# Calculated volume per atom and formation energy of crystals of space group P-43m that contain gold

We report the volume per atom and formation energy of 9 crystals of space group P-43m that contain gold. The values were obtained from PBEsol calculations in the unnamed code. The mean atomic mass follows from the formula alone and does not come from the calculations.

| crystal | volume per atom (Å³) | mean atomic mass (u) | formation energy (eV/atom) |
|---|---|---|---|
| In7Au4Sb | 23.68 | 142.8 | -0.2233 |
| In7Au4Sn | 23.41 | 142.5 | -0.2444 |
| In7Au4Pd | 22.44 | 141.5 | -0.2004 |
| In7CuAu4 | 22.32 | 137.9 | -0.1615 |
| Ga3In5Au4 | 21.82 | 130.9 | -0.2177 |
| Sc4Au4GeSn3 | 21.51 | 116.4 | -0.8004 |
| Sc4Au4Ge3Sn | 20.40 | 108.7 | -0.7610 |
| Au4SO | 20.07 | 139.3 | 0.0270 |
| InAu4Pd7 | 18.89 | 137.3 | 0.2605 |

- Across the table, the volume per atom spans from 18.89 Å³ for InAu4Pd7 up to 23.68 Å³ for In7Au4Sb.
- The volume per atom mostly increases with the mean atomic mass, so a higher mean atomic mass usually means a larger volume per atom.
- Au4SO and Ga3In5Au4 run against this tendency. Au4SO has the higher mean atomic mass of the two (139.3 u against 130.9 u), yet its volume per atom is smaller (20.07 Å³ against 21.82 Å³).
- InAu4Pd7 and Sc4Au4GeSn3 likewise run against the tendency. With 137.3 u, InAu4Pd7 has a higher mean atomic mass than Sc4Au4GeSn3, which has 116.4 u. Nevertheless, the volume per atom of InAu4Pd7 is smaller: 18.89 Å³ versus 21.51 Å³.